For 11 crystals that contain titanium we calculated the density of states near the Fermi level, density and mean nearest-neighbour distance with PBEsol, using GPAW. The results are collected in the table below.

| crystal | structure | DOS within 0.2 eV of the Fermi level (states/eV per atom) | density (g/cm³) | mean nearest-neighbour distance (Å) |
|---|---|---|---|---|
| TiMoS4 | Cmmm | 0.673 | 4.091 | 2.35 |
| Ti2N | I4_1/amd | 0.412 | 4.909 | 2.03 |
| Ti3GeO4 | Imm2 | 0.443 | 5.490 | 2.08 |
| Ti2GaC | P6_3/mmc | 0.332 | 5.508 | 2.27 |
| TiAlMo | P3m1 | 0.730 | 6.006 | 2.77 |
| TiPbSe3 | P4mm | 0.132 | 6.162 | 2.52 |
| Ti3WSi4 | Pmmm | 0.588 | 6.420 | 2.56 |
| TiWSi4 | F222 | 0.334 | 7.012 | 2.51 |
| Ti6AuIr | Pm-3 | 1.226 | 8.994 | 2.54 |
| TiMo7 | P4/mmm | 0.512 | 9.782 | 2.71 |
| TiAu4 | I4/m | 0.701 | 16.596 | 2.80 |

The highest density in the table is that of TiAu4 (16.596 g/cm³), and the lowest is that of TiMoS4 (4.091 g/cm³). Broadly speaking, the density follows the mean nearest-neighbour distance: where one is larger, the other is usually higher. This tendency is not without exceptions. TiAlMo has a larger mean nearest-neighbour distance than TiWSi4 (2.77 Å against 2.51 Å), yet its density is lower (6.006 g/cm³ against 7.012 g/cm³). TiAlMo and TiAu4 have almost the same mean nearest-neighbour distance (2.77 Å and 2.80 Å) but clearly different values of the density (6.006 g/cm³ and 16.596 g/cm³).